On the density of states near the Fermi level, bulk modulus and Fermi velocity of crystals that contain nickel

Calculations with LDA in the unnamed plane-wave code were made for 13 crystals that contain nickel, and the density of states near the Fermi level, bulk modulus and Fermi velocity obtained from them are listed below. It should be kept in mind that some of these crystals existed only on paper, and calculations of this kind did not establish whether each could be made.

```
crystal      structure  DOS within 0.2 eV of the Fermi level (states/eV per atom)  bulk modulus (GPa)  mean Fermi velocity (×10⁵ m/s)
NiCu2Hg         P4/mmm                                                      0.289                 178                             5.9
InNiCuPd          Pmmm                                                      0.294                 181                             5.1
GaNiAs    half-Heusler                                                      0.318                 133                             7.1
MnAlNiRh          Pmmm                                                      0.411                 208                             4.4
MnInNiRh          Pmmm                                                      0.429                 186                             4.3
MnGaNiRh          Pmmm                                                      0.445                 213                             4.0
LiNiCu2         P4/mmm                                                      0.455                 142                             5.2
MnAlNiIr          Pmmm                                                      0.514                 225                             3.7
NiCuPdSb          Pmmm                                                      0.664                 179                             4.6
MnAlNiAu          Pmmm                                                      0.763                 186                             2.2
AlNi2Mo        Heusler                                                      0.802                 232                             3.4
FeNiPt2         P4/mmm                                                      0.976                 264                             3.2
Mn2FeNi         P4/mmm                                                      1.331                 323                             2.7
```

Of all the crystals listed, Mn2FeNi had the highest bulk modulus and GaNiAs the lowest. The bulk modulus and the Fermi velocity largely ran against each other: a higher bulk modulus usually came with a lower Fermi velocity. An exception was found in MnAlNiIr and MnAlNiAu. Although the bulk modulus was higher for MnAlNiIr (225 GPa) than for MnAlNiAu (186 GPa), the Fermi velocity of MnAlNiIr was higher: 3.7 ×10⁵ m/s against 2.2 ×10⁵ m/s. No consistent rise or fall of the bulk modulus appeared in the series MnAlNiRh 208 GPa, MnGaNiRh 213 GPa, MnInNiRh 186 GPa, although only one element changed, down its group.